### Volume per atom and density of crystals that contain gallium

Calculations with PET-MAD-S 1.6 in UPET yielded the volume per atom and density of 13 crystals that contain gallium, which are listed below.

```
crystal	volume per atom (Å³)	density (g/cm³)
LiMg2Ga (Heusler)	18.02	2.886
Al2GaInP4 (Cm)	21.66	3.473
AlGaIn2P4 (I-4)	22.87	4.087
Ga5AsP4 (Cm)	20.71	4.388
GaS (NiAs type)	17.79	4.751
Ga6SbAs3P2 (P3m1)	22.89	4.997
Al2GaN3 (Immm)	8.61	5.324
Sc3Ga2N5 (I4/mmm)	10.67	5.358
GaInBAs3 (P3m1)	21.42	5.429
Ga3In3As2N4 (P3m1)	16.89	6.223
Y6GaInN8 (C2/m)	13.72	6.277
Ga3In5N8 (Cmm2)	13.89	6.688
GaTlSe2 (I4/mcm)	26.64	6.732
```

A comparison of the density with the volume per atom reveals no clear trend for the crystals listed. The relation used here is that density equals the mean atomic mass divided by the volume per atom. The factor 1.6605 converts this quotient from u/Å³ into g/cm³. The highest density in the table is that of GaTlSe2, at 6.732 g/cm³, whereas LiMg2Ga, at 2.886 g/cm³, has the lowest. For Sc3Ga2N5 and GaInBAs3, the density is almost equal (5.358 g/cm³ and 5.429 g/cm³), but the volume per atom is 10.67 Å³ and 21.42 Å³, respectively.